### Table of crystals of four elements with density and mean nearest-neighbour distance

Below are 14 crystals of four elements. The columns give their density and mean nearest-neighbour distance. These values come from PBE+U calculations in VASP 6.6.1. The mean atomic mass is not a calculated result. It follows from the formula.

```
crystal             density (g/cm³)  mean nearest-neighbour distance (Å)  mean atomic mass (u)
HgPb2SeS2 (P3m1)              8.045                               2.9151                126.35
CdPb2SeS2 (P3m1)              7.211                               2.9039                111.65
Zn5HgTe3Se3 (P3m1)            5.862                               2.5482                 95.60
Zn5CdTe3Se3 (P3m1)            5.429                               2.5436                 88.25
ZnHgSeS (P3m1)                6.337                               2.4687                 94.25
BaZr2SnO6 (P4/mmm)            5.973                               2.2677                 53.45
SrHf2SnO6 (P4/mmm)            7.726                               2.2375                 65.93
SrTi2SnO6 (P4/mmm)            5.305                               2.1441                 39.81
Ca2TiTaO6 (P4/mmm)            5.342                               2.1228                 40.50
CuAg3SO (R3m)                 5.855                               2.0199                 72.54
Cu2Ag2SO (Cmm2)               5.663                               1.9851                 65.15
AlGaFe4O8 (F-43m)             5.010                               1.9127                 32.01
ZrTi2Si3O12 (P1)              2.483                               1.6938                 25.73
Si2SnCO8 (P-4m2)              2.491                               1.5390                 26.24
```

- The mean atomic mass mostly grows with the mean nearest-neighbour distance. A few crystals may break this pattern.
- BaZr2SnO6 and CuAg3SO go against this tendency. BaZr2SnO6 has the larger mean nearest-neighbour distance, 2.2677 Å against 2.0199 Å. Yet its mean atomic mass is lower, 53.45 u against 72.54 u.
- SrTi2SnO6 and Cu2Ag2SO likewise go against the tendency. The mean nearest-neighbour distance of SrTi2SnO6 (2.1441 Å) is larger than that of Cu2Ag2SO (1.9851 Å). Even so, the mean atomic mass of SrTi2SnO6 (39.81 u) is lower than that of Cu2Ag2SO (65.15 u).
- HgPb2SeS2 has the largest mean nearest-neighbour distance in the table, at 2.9151 Å. Si2SnCO8 has the smallest, at 1.5390 Å.